**Calculated maximum atomic spin moment and maximum gap near the Fermi level for a set of point defects in crystals that contain nitrogen**

For 15 point defects in crystals that contain nitrogen, the maximum atomic spin moment and maximum gap near the Fermi level given here were obtained from calculations with r2SCAN+rVV10, performed in the unnamed plane-wave code. Prior to these calculations, the structures were relaxed with r2SCAN.

| crystal | crystal structure | defect | max. spin moment of an atom (μB) | max. gap near the Fermi level (eV) |
|---|---|---|---|---|
| YSc3AlN5 | Cm | N interstitial, cell of 51 atoms | 0.14 | 0.212 |
| CuPN2 | I-42d | Te-doped, cell of 32 atoms | 0.18 | 0.396 |
| Ag3SeNO3 | R3c | Ge-doped, cell of 32 atoms | 0.50 | 0.532 |
| SiGe2Sn3N8 | Pm | Sn vacancy (site 1 of 3), cell of 27 atoms | 0.67 | 0.609 |
| Al2Ga3InN6 | Cm | 16.7% Mn | 3.25 | 0.670 |
| Al2GaInN4 | P-42m | In vacancy, cell of 63 atoms | 0.50 | 0.924 |
| YAlGa4N6 | Cm | Ga vacancy (site 2 of 2), cell of 35 atoms | 0.57 | 1.298 |
| Sc3AlGa2N6 | Cm | Ga vacancy (site 1 of 2), cell of 35 atoms | 0.56 | 1.427 |
| ScAl2N3 | P6_3mc | Sc interstitial, cell of 49 atoms | 0.33 | 1.757 |
| ScAlN2 | Pna2_1 | Al vacancy, cell of 31 atoms | 0.51 | 1.970 |
| Ta3NbN4O4 | Cm | Ti-doped, cell of 48 atoms | 0.21 | 2.118 |
| Si2GeN4 | P1 | Si vacancy (site 8 of 8), cell of 27 atoms | 0.65 | 2.210 |
| AlGaB4N6 | Cm | Sn-doped, cell of 72 atoms | 0.19 | 2.865 |
| AlN | wurtzite | close pair of Na dopants, cell of 48 atoms | 0.67 | 2.895 |
| Al3BN4 | Cmc2_1 | Zn-doped, cell of 48 atoms | 0.12 | 4.003 |

Among the crystals in the table, Al2Ga3InN6 with 16.7% Mn has the largest maximum atomic spin moment, at 3.25 μB, and Zn-doped Al3BN4 has the smallest maximum atomic spin moment, at 0.12 μB. No evident connection between the maximum gap near the Fermi level and the maximum atomic spin moment can be discerned in these data.